### Crystals that contain indium: calculated density, formation energy and refractive index

Covered here: 15 crystals that contain indium, each with its density, formation energy and refractive index as calculated by r2SCAN in the unnamed code.

| crystal | structure | density (g/cm³) | formation energy (eV/atom) | long-wavelength refractive index |
|---|---|---|---|---|
| InTlTeS4 | I-4 | 4.987 | -0.32 | 2.82 |
| AlInAsP | Pmm2 | 4.252 | -0.52 | 3.01 |
| Al2Ga3InP6 | C2 | 3.681 | -0.56 | 2.95 |
| GaInTeS2 | Cc | 4.290 | -0.69 | 2.37 |
| ScAlIn2N4 | P-42m | 5.362 | -0.86 | 2.46 |
| Al2Ga3InN6 | P31m | 5.498 | -0.88 | 2.29 |
| ScInN2 | Cm | 5.228 | -1.00 | 2.49 |
| Sc4In3N7 | C2/m | 6.191 | -1.19 | 2.90 |
| ScAl2InN4 | P3m1 | 4.425 | -1.20 | 2.33 |
| In2O3 | Ia-3 | 7.038 | -1.85 | 2.08 |
| GaInO3 | P6_3/mmc | 6.714 | -1.97 | 2.02 |
| YIn3O6 | R3 | 6.659 | -2.32 | 2.06 |
| NbInO4 | P2/c | 6.218 | -2.51 | 2.20 |
| LaInO3 | R-3c | 7.118 | -2.76 | 2.12 |
| ScInO3 | R3c | 5.643 | -2.81 | 2.09 |

AlInAsP has the highest refractive index in the table, at 3.01, and GaInO3 the lowest, at 2.02. Sorting by formation energy shows a tendency: the higher the formation energy, the higher the refractive index, with some departures. Consider GaInTeS2 and Sc4In3N7. Although the formation energy of GaInTeS2 is higher (-0.69 eV/atom against -1.19 eV/atom), its refractive index is lower: 2.37 against 2.90. Splitting the table, the 6 crystals that contain oxygen average 2.10 in refractive index, while the others average 2.62.